## Calculated maximum atomic spin moments for crystals of two elements

Values of maximum atomic spin moments for 17 crystals of two elements follow. They were calculated with PBE in SIESTA. Before these calculations, each structure was relaxed with PBEsol. Mean atomic masses follow from the formulas, not from the calculations.

```
crystal,structure,mean atomic mass (u),max. spin moment of an atom (μB)
Mn2O3,Cmcm,31.57,3.8
MnPt,P4/mmm,125.01,3.4
Mn2O3,R-3c,31.57,3.0
MnIr,P4/mmm,123.58,2.1
CoPd,WC type,82.68,1.9
Co4Cu3,P3m1,60.91,1.6
CoCu3,Cmcm,62.39,1.6
CoIr3,Cmmm,158.90,1.4
CoCu,CsCl type,61.24,1.4
CoW15,Pm-3m,176.03,1.3
CoRu3,P-6m2,90.54,1.2
VO2,P4_2/mnm,27.65,1.0
Ni3Pd,P-3m1,70.62,0.8
Ni3Cu,Cu3Au type,59.91,0.5
VBe12,I4/mmm,12.24,0.4
CuRh,WC type,83.23,0.3
Al2Ni3,P4/mmm,46.01,0.2
```

The maximum atomic spin moment does not follow the mean atomic mass in any clear way here. CoPd and CuRh have nearly the same mean atomic mass (82.68 u and 83.23 u) but a clearly different maximum atomic spin moment (1.9 μB and 0.3 μB).